The following table holds calculated defect formation energy, maximum shift of a host atom and outward shift of the neighbours for 9 germanium vacancies in crystals that contain tin. VASP was used with r2SCAN for all of them.

\begin{tabular}{lrrrrr}
\hline
crystal & crystal structure & defect & defect formation energy (eV) & max. shift of a host atom (Å) & mean outward shift of neighbours (Å) \\
\hline
Ge2Sn5C3 & P3m1 & Ge vacancy (site 1 of 2), cell of 29 atoms & -0.9 & 0.399 & -0.364 \\
Si6GeSn & R3m & Ge vacancy, cell of 31 atoms & 2.7 & 1.222 & -0.369 \\
GeSn2Te2Se & P3m1 & Ge vacancy, cell of 23 atoms & 0.1 & 0.388 & 0.032 \\
Ge4SnTe4S & R3m & Ge vacancy (site 1 of 4), cell of 29 atoms & 0.5 & 0.189 & 0.053 \\
Si10Ge12SnPb & P1 & Ge vacancy (site 6 of 12), cell of 23 atoms & 2.7 & 1.954 & -0.481 \\
Si4Ge5Sn3 & P3m1 & Ge vacancy (site 5 of 5), cell of 35 atoms & 1.0 & 0.552 & -0.503 \\
Ge7Sn & P3m1 & Ge vacancy (site 4 of 7), cell of 31 atoms & 2.5 & 0.410 & -0.123 \\
SiGe2SnO8 & Cmmm & Ge vacancy, cell of 23 atoms & 11.6 & 0.165 & 0.112 \\
Si3GeSn2 & P3m1 & Ge vacancy, cell of 23 atoms & 2.6 & 1.234 & -0.498 \\
\hline
\end{tabular}

- The maximum shift of a host atom ranges from 0.165 Å for the Ge vacancy in SiGe2SnO8 to 1.954 Å for the Ge vacancy in Si10Ge12SnPb.
- Crystals with a larger maximum shift of a host atom mostly have a smaller outward shift of the neighbours.
- Not every pair follows the trend. For the Ge vacancy in Si10Ge12SnPb, the maximum shift of a host atom is 1.954 Å and the outward shift of the neighbours is −0.481 Å. For the Ge vacancy in Si4Ge5Sn3, they are 0.552 Å and −0.503 Å. So the Ge vacancy in Si10Ge12SnPb has the larger maximum shift of a host atom but the larger outward shift of the neighbours.
- 5 crystals in the table contain silicon. Their mean maximum shift of a host atom is 1.025 Å. The mean for the others is 0.347 Å.

The defects are neutral. Their energies are for atoms exchanged with the pure elements.